**Tin-doped crystals and their calculated density of states near the Fermi level and maximum atomic spin moment**

This entry collects the density of states near the Fermi level and maximum atomic spin moment of 13 tin-doped crystals. The values are results of PBEsol calculations performed with VASP 6.6.1.

| crystal | crystal structure | defect | DOS within 0.4 eV of the Fermi level (states/eV per atom) | max. spin moment of an atom (μB) |
|---|---|---|---|---|
| MnGaCo2 | Heusler | Sn-doped, cell of 32 atoms | 0.67 | 2.75 |
| Co | fcc | Sn-doped, cell of 27 atoms | 1.12 | 1.62 |
| FeSb3 | Im-3 | Sn-doped, cell of 32 atoms | 0.74 | 0.87 |
| InCo3BiS2 | R-3m | Sn-doped, cell of 28 atoms | 0.56 | 0.23 |
| GaFeCo2 | Heusler | Sn-doped, cell of 32 atoms | 0.58 | 2.76 |
| V2AuPdS4 | P-3m1 | Sn-doped, cell of 32 atoms | 0.44 | 0.45 |
| ZrTi2Cr2N5 | R3m | Sn-doped, cell of 40 atoms | 0.37 | 2.54 |
| Zr2GaFe3 | P6_3/mmc | Sn-doped, cell of 36 atoms | 0.72 | 1.51 |
| Fe2SiGe | P-6m2 | Sn-doped, cell of 36 atoms | 0.79 | 1.32 |
| MnInO3 | P6_3/mmc | Sn-doped, cell of 30 atoms | 0.17 | 3.84 |
| FeBi2 | I4/mcm | Sn-doped, cell of 24 atoms | 0.92 | 2.42 |
| Na2Mn2SbAs | P4mm | Sn-doped, cell of 24 atoms | 0.64 | 2.28 |
| CaRuPb2O6 | R-3 | Sn-doped, cell of 30 atoms | 0.38 | 1.44 |

The density of states near the Fermi level ranges from 0.17 states/eV per atom for Sn-doped MnInO3 to 1.12 states/eV per atom for Sn-doped Co. The density of states near the Fermi level and the maximum atomic spin moment do not appear to be related in any systematic way here.